For 7 crystals that contain lead I computed the linear thermal expansion coefficient at 300 K, heat capacity at 300 K and minimum optical phonon frequency with PBEsol in VASP 6.6.1, and the results are collected in the table below.

```
crystal,structure,linear thermal expansion at 300 K (×10⁻⁶/K),isobaric heat capacity at 300 K (J/(K·mol of atoms)),min. optical phonon at Γ (cm⁻¹)
LuPd2Pb,Heusler,17,25.9,75.79
YPd2Pb,Heusler,21,26.3,65.63
LaPb3,Cu3Au type,17,25.9,58.95
NaPb3,Cu3Au type,24,25.9,52.58
Ba3PbO,Pm-3m,16,24.8,40.79
SrPb,Cmcm,18,25.5,36.70
PbBr2,Pnma,27,25.4,16.20
```

On the whole, a higher minimum optical phonon frequency goes along with a higher heat capacity at 300 K in this set. The trend breaks for LuPd2Pb relative to YPd2Pb, where a higher minimum optical phonon frequency (75.79 cm⁻¹ rather than 65.63 cm⁻¹) comes with a heat capacity at 300 K that is lower, namely 25.9 J/(K·mol of atoms) rather than 26.3 J/(K·mol of atoms). The minimum optical phonon frequency spans from 16.20 cm⁻¹ for PbBr2 up to 75.79 cm⁻¹ for LuPd2Pb.